Densities of states near the Fermi level across crystals that contain niobium

The table lists densities of states near the Fermi level for 18 crystals that contain niobium, calculated with PW91 in GPAW 26.7.0. These calculations start from structures relaxed with PBE. Mean atomic mass is not a calculated result. It follows from the formula.

| crystal | structure | mean atomic mass (u) | DOS within 0.2 eV of the Fermi level (states/eV per atom) |
|---|---|---|---|
| Nb3B4 | Immm | 46 | 0.31 |
| Li2NbOsO6 | R3 | 39 | 0.39 |
| NbO2 | rutile | 42 | 0.52 |
| NbSnPb2O6 | Fm-3m | 72 | 0.42 |
| NbRuB | P-62m | 68 | 0.65 |
| HfTaNb2Si4 | Pmmm | 82 | 0.47 |
| NbV | Cmmm | 72 | 1.61 |
| NbW2Mo | Pmmm | 139 | 0.44 |
| Ti2NbSi6 | C222 | 40 | 0.31 |
| TaNbAsP | Imm2 | 95 | 0.15 |
| TaNbO4 | Cmmm | 56 | 0.49 |
| Sr2TiNbO6 | P4/mmm | 41 | 0.21 |
| NbW6 | C2/m | 171 | 0.39 |
| Nb3Rh | Pm-3n | 95 | 0.78 |
| NbAlRu2 | P4/mmm | 81 | 0.33 |
| Ta2NbP3 | P-6 | 91 | 0.40 |
| NbSi2Ge2C | P3m1 | 51 | 0.40 |
| Hf2NbMoSi4 | Pmmm | 82 | 0.63 |

NbV has the highest density of states near the Fermi level, 1.61 states/eV per atom. TaNbAsP has the lowest, 0.15 states/eV per atom. No clear link between mean atomic mass and density of states near the Fermi level appears in these data.